### Results for crystals of space group P4/mmm that contain selenium: calculated density, volume per atom and bulk modulus

This table reports calculated density, volume per atom and bulk modulus for 12 crystals of space group P4/mmm that contain selenium. All values come from r2SCAN calculations performed in the unnamed plane-wave code.

| crystal | density (g/cm³) | volume per atom (Å³) | bulk modulus (GPa) |
|---|---|---|---|
| Lu2SeS | 9.3 | 20.668 | 101.12 |
| Mg5ZnSe6 | 4.5 | 20.210 | 68.03 |
| Ge2SeS | 5.1 | 20.980 | 64.80 |
| AlInSe2 | 5.4 | 22.926 | 62.33 |
| GaInSe2 | 6.2 | 23.022 | 60.90 |
| Sn3PbSeS3 | 5.9 | 25.790 | 57.61 |
| CaSn3SeS3 | 4.8 | 24.966 | 57.47 |
| CaSn3Se2S2 | 5.0 | 25.684 | 55.81 |
| Sn2SeS | 5.6 | 25.962 | 55.22 |
| Sn3PbSe3S | 6.4 | 27.118 | 55.10 |
| Pb2SeS | 7.7 | 28.156 | 54.01 |
| GeSnPb2Se4 | 7.0 | 27.374 | 53.32 |

The data suggest an inverse tendency: where the bulk modulus is higher, the volume per atom is usually smaller. An exception is Lu2SeS. Its bulk modulus (101.12 GPa) is higher than that of Mg5ZnSe6 (68.03 GPa), yet its volume per atom, 20.668 Å³, is larger than the 20.210 Å³ of Mg5ZnSe6. The largest volume per atom in the table belongs to Pb2SeS, with 28.156 Å³. At the other end of the range lies Mg5ZnSe6, with 20.210 Å³.